Below you'll find density and volume per atom of 16 crystals of space group P31m, as calculated with PET-MAD-S 1.6 in UPET. Unlike the other columns, the mean atomic mass follows from the formula alone.

| crystal | density (g/cm³) | volume per atom (Å³) | mean atomic mass (u) |
|---|---|---|---|
| Al2GaB3N6 | 3.993 | 8.3 | 20.0 |
| ScAl2B3N6 | 3.380 | 8.8 | 17.9 |
| B6As2PN3 | 4.217 | 9.4 | 24.0 |
| Al5GaN6 | 3.777 | 10.6 | 24.1 |
| B6P5N | 3.044 | 10.6 | 19.5 |
| Al5InN6 | 4.139 | 11.2 | 27.8 |
| GaB5P6 | 3.327 | 12.9 | 25.8 |
| Y2Ga3InN6 | 5.651 | 14.3 | 48.8 |
| Sc6AsN5 | 3.625 | 15.8 | 34.6 |
| HfSn5C6 | 7.272 | 16.1 | 70.3 |
| Al6P5N | 2.478 | 18.5 | 27.6 |
| Al5GaP6 | 2.630 | 20.5 | 32.5 |
| Al5GaAs6 | 3.947 | 22.9 | 54.5 |
| Zn6As3BrCl2 | 4.280 | 24.8 | 64.0 |
| Al5GaSb6 | 4.396 | 29.4 | 77.9 |
| Zn3Hg3Te5Se | 6.792 | 30.9 | 126.2 |

In general, a larger volume per atom comes with a higher mean atomic mass in this table. Al6P5N goes against this: its volume per atom is larger than that of Y2Ga3InN6 (18.5 Å³ against 14.3 Å³), yet its mean atomic mass is lower, 27.6 u against 48.8 u. Of all entries, Zn3Hg3Te5Se shows the largest volume per atom, 30.9 Å³, and Al2GaB3N6 the smallest, 8.3 Å³.